Here 10 crystals of space group P-4m2 are compared by their volume per atom and lattice parameter c, each value calculated with rSCAN as implemented in GPAW.

| crystal | volume per atom (Å³) | c (Å) |
|---|---|---|
| GaAlN2 | 11.0 | 4.4443 |
| Si3C | 14.7 | 4.9976 |
| TaAlO4 | 9.8 | 5.1455 |
| Ga2AsP | 21.7 | 5.5763 |
| GaAlAs2 | 22.9 | 5.6721 |
| LaTaO4 | 12.5 | 5.7581 |
| Ga2SbAs | 25.8 | 5.8979 |
| Al2SbAs | 26.0 | 5.9255 |
| In2SbAs | 31.7 | 6.3276 |
| HgCdTe2 | 35.4 | 6.5535 |

Of all entries, HgCdTe2 shows the largest volume per atom (35.4 Å³), while TaAlO4 shows the smallest (9.8 Å³). Next, set lattice parameter c against volume per atom. On the whole, the crystals with a larger lattice parameter c are those with a larger volume per atom.

Compare LaTaO4 with Ga2AsP. With 5.7581 Å against 5.5763 Å, LaTaO4 has the larger lattice parameter c, and still its volume per atom is smaller: 12.5 Å³ against 21.7 Å³. The series Al2SbAs 26.0 Å³, Ga2SbAs 25.8 Å³, In2SbAs 31.7 Å³ differs in one element only, taken from successive rows of one group. Its volume per atom follows no single direction.